For 7 crystals of space group P3m1, the bulk modulus and density were calculated with MACE-MPA-0, using MACE 0.3.16, and the results are collected in the following table. The calculations do not decide whether all the crystals can be made, and some of them have not been made at all.

```
crystal      bulk modulus (GPa)  density (g/cm³)
Ti4W3MoC4N4                 291            9.674
TaNb3SiC3                   258            8.640
NdYO3                       130            6.311
SrZnAl2As                    40            3.977
AlInBAs3                     69            4.680
Mg4TeS3                      47            2.571
Zr5Hf3N8                    245            9.514
```

On the whole, a higher density is accompanied by a higher bulk modulus, though some exceptions occur. Exceptions do occur. For SrZnAl2As, a density of 3.977 g/cm³ is found together with a bulk modulus of 40 GPa, and for Mg4TeS3, a density of 2.571 g/cm³ together with a bulk modulus of 47 GPa. Thus SrZnAl2As has the higher density, but its bulk modulus is lower. The bulk modulus ranges from 40 GPa for SrZnAl2As to 291 GPa for Ti4W3MoC4N4.